The table gives c-axis Drude plasma energy, maximum atomic spin moment and basal-plane product of resistivity and mean free path of 6 crystals that contain cobalt. These are calculated values, obtained with PBEsol in VASP 6.6.1.

| crystal | structure | c-axis Drude plasma energy (eV) | max. spin moment of an atom (μB) | basal-plane product of resistivity and mean free path (×10⁻¹⁶ Ω m²) |
|---|---|---|---|---|
| Al2Co2Cu | R3m | 5.167 | 1.66 | 8.398 |
| FeCo2Ni | P3m1 | 5.097 | 2.27 | 6.268 |
| CoOs | P-3m1 | 6.535 | 1.35 | 7.301 |
| CoRu2 | P-3m1 | 6.027 | 1.35 | 5.387 |
| CoRu2 | CdI2 type | 6.898 | 0.93 | 3.892 |
| CaCo2P2 | I4/mmm | 4.452 | 0.52 | 14.093 |

The maximum atomic spin moment ranges from 0.52 μB for CaCo2P2 to 2.27 μB for FeCo2Ni. In this table the maximum atomic spin moment and the c-axis Drude plasma energy show no clear relation.